A table of density, formation energy and mean nearest-neighbour distance for crystals that contain arsenic

I ran TPSS calculations in VASP 6.6.1 for 12 crystals that contain arsenic, and the table below gives the density, formation energy and mean nearest-neighbour distance that came out of them. The mean atomic mass follows from the formula of each crystal and is not one of the calculated results.

```
crystal	structure	density (g/cm³)	mean atomic mass (u)	formation energy (eV/atom)	mean nearest-neighbour distance (Å)
InBAsP	Pmm2	5.020	57.88	0.17	2.19
SiPbAs2	I-42d	6.447	96.28	0.02	2.54
InIrAs	half-Heusler	10.589	127.32	-0.01	2.69
In3SbAs2	I-4m2	5.422	102.68	-0.14	2.71
Al2In2BiAs3	Pm	5.257	89.67	-0.19	2.55
AlGa2As2N	I-4m2	4.878	55.05	-0.19	2.26
GaIn5As6	Cm	5.367	91.11	-0.22	2.59
Tl3AsS3	R3m	6.848	112.03	-0.31	2.62
MgSnAsP	I2_12_12_1	3.861	62.23	-0.36	2.57
Y4AsPSe3	P-6m2	4.668	77.60	-1.50	2.82
Y4As2Se3	P-6m2	4.928	82.49	-1.52	2.84
ErAs	rock salt	8.353	121.09	-1.58	2.89
```

InIrAs comes out with the highest density in the table (10.589 g/cm³), and MgSnAsP with the lowest density (3.861 g/cm³). The density follows the mean atomic mass fairly well, in the sense that crystals whose mean atomic mass is higher mostly have a higher density too. Not every pair fits, though. MgSnAsP has a mean atomic mass of 62.23 u and AlGa2As2N one of 55.05 u, so MgSnAsP is the one with the higher mean atomic mass, and still its density of 3.861 g/cm³ is lower than the 4.878 g/cm³ of AlGa2As2N. Although the atoms of MgSnAsP are heavier than those of AlGa2As2N, MgSnAsP is less dense. The reason is the volume per atom: 26.765 Å³ for MgSnAsP against 18.738 Å³ for AlGa2As2N. Density is mean atomic mass over volume per atom, so the extra room more than makes up for the heavier atoms. The same happens with Y4AsPSe3 and InBAsP. At 77.60 u, Y4AsPSe3 has a higher mean atomic mass than InBAsP (57.88 u), but its density (4.668 g/cm³) is still lower than that of InBAsP (5.020 g/cm³). The lower density of Y4AsPSe3 compared with InBAsP, despite its heavier atoms, comes down to volume. Each atom takes up 27.605 Å³, against 19.145 Å³ for InBAsP, and since density is mean atomic mass over volume per atom, that is the whole explanation.